Here are 13 crystals that contain nickel with their transverse speed of sound and volume per atom. These values come from PBEsol calculations run in VASP.

| crystal | structure | transverse speed of sound (km/s) | volume per atom (Å³) |
|---|---|---|---|
| HfNi | Cmcm | 1.7 | 15.631 |
| NiCu2Ru | I4/mmm | 2.5 | 11.791 |
| Ni3Ir | Pmm2 | 2.7 | 11.498 |
| NiCu | P4/mmm | 2.7 | 10.793 |
| MgNiAs | half-Heusler | 2.8 | 15.606 |
| Al3CoNiPt | P4mm | 2.9 | 12.432 |
| Fe2CoNi | Pmmm | 2.9 | 10.762 |
| Sc2Al3Ni | P-3m1 | 3.0 | 16.265 |
| Al3NiRhIr | P4mm | 3.1 | 12.781 |
| NiMo | P4/mmm | 3.2 | 12.736 |
| ZrNi4Cu | F-43m | 3.2 | 12.185 |
| CoNi | P4/mmm | 3.6 | 10.378 |
| YFeNiSi2 | I-4m2 | 4.0 | 14.408 |

There is no clear trend linking transverse speed of sound and volume per atom among the entries here. Of all the entries, CoNi has the smallest volume per atom (10.378 Å³), while Sc2Al3Ni has the largest (16.265 Å³).